# Table of lattice parameter a and density for crystals of space group Pmn2_1 that contain tellurium

VASP was used to calculate lattice parameter a and density at the rev-vdW-DF2 level for 9 crystals of space group Pmn2_1 that contain tellurium, and the table reports the values obtained.

```
crystal,a (Å),density (g/cm³)
CrTeO6,3.7514,5.02
HgZnTe2,4.3338,5.98
HgSnTeS,4.2587,6.47
SnPbTeS,4.3315,6.82
SnPbTe2,4.5505,7.19
NbReTe2S2,3.3590,7.48
WSnTe4,3.6915,7.63
TaCrTe4,3.7068,7.73
ReWTe2S2,3.2748,8.82
```

- The highest density in the table belongs to ReWTe2S2 (8.82 g/cm³), the lowest to CrTeO6 (5.02 g/cm³).
- A higher density is mostly accompanied by a smaller lattice parameter a.
- SnPbTe2 and CrTeO6 deviate from this tendency. SnPbTe2 has the higher density of the two (7.19 g/cm³ against 5.02 g/cm³), yet its lattice parameter a is larger than that of CrTeO6 (4.5505 Å against 3.7514 Å).